Calculated ionisation energy and minimum direct gap for films that contain magnesium

We calculated ionisation energy and minimum direct gap for 10 films that contain magnesium with HSE06@PBE, using GPAW. The table gives the results. All structures had been relaxed with LDA before these calculations.

| crystal | crystal structure | film | ionisation energy (eV) | minimum direct gap (eV) |
|---|---|---|---|---|
| MgSnSeS(11-20) | R3m | 5.9 Å | 5.22 | 2.6 |
| MgHgSe2(11-20) | P3m1 | 4.3 Å | 6.49 | 3.0 |
| MgZnSe2(11-20) | R3m | 6.1 Å | 6.43 | 3.3 |
| MgCdS2(11-20) | P3m1 | 8.1 Å | 7.01 | 3.6 |
| MgZn3O4(11-20) | P3m1 | 6.4 Å | 7.30 | 3.6 |
| MgZn2S3(010) | Cc | 17.2 Å | 6.84 | 3.9 |
| Mg2SeS(11-20) | R3m | 14.2 Å | 6.85 | 3.9 |
| MgGeO3(11-20) | R-3 | 7.4 Å | 8.39 | 4.6 |
| MgO(110) | zinc blende | 6.4 Å | 6.92 | 4.8 |
| MgZnF4(100) | Cmmm | 9.7 Å | 10.64 | 7.1 |

- Of the crystals listed, MgZnF4(100) has the highest ionisation energy (10.64 eV) and MgSnSeS(11-20) the lowest ionisation energy (5.22 eV).
- A larger minimum direct gap generally goes with a higher ionisation energy in this set.
- One exception is MgZn2S3(010) compared with MgCdS2(11-20): its minimum direct gap is larger (3.9 eV against 3.6 eV), but its ionisation energy is lower (6.84 eV against 7.01 eV).
- The tendency also fails for Mg2SeS(11-20) and MgZn3O4(11-20). With minimum direct gap values of 3.9 eV and 3.6 eV, Mg2SeS(11-20) has the larger minimum direct gap, yet its ionisation energy, 6.85 eV, is lower than that of MgZn3O4(11-20), 7.30 eV.
- Averaged over the 4 crystals that contain selenium, the ionisation energy is 6.25 eV. For the rest it is 7.85 eV.